For 10 crystals of two elements, the minimum direct gaps come from calculations with MS2 in VASP. The table collects them. Relaxation of the structures was done earlier, with PBEsol. Unlike the other columns, the mean atomic mass was not calculated. It is taken from the formula.

| crystal | structure | mean atomic mass (u) | minimum direct gap (eV) |
|---|---|---|---|
| CaTe | NiAs type | 83.84 | 2.3 |
| NaBr | rock salt | 51.45 | 5.0 |
| RbCl | rock salt | 60.46 | 5.7 |
| SiO2 | P1 | 20.03 | 6.2 |
| CdSe | wurtzite | 95.69 | 1.0 |
| AlSb | wurtzite | 74.37 | 1.5 |
| NaF | rock salt | 20.99 | 6.6 |
| ZrO2 | P4_2/nmc | 41.07 | 4.5 |
| NaCl | rock salt | 29.22 | 5.9 |
| MgS | rock salt | 28.18 | 4.7 |

The minimum direct gap is largest for NaF (6.6 eV) and smallest for CdSe (1.0 eV). Crystals with a higher mean atomic mass mostly have a smaller minimum direct gap. RbCl and ZrO2 go against this. RbCl has a higher mean atomic mass (60.46 u against 41.07 u), yet its minimum direct gap is larger (5.7 eV against 4.5 eV).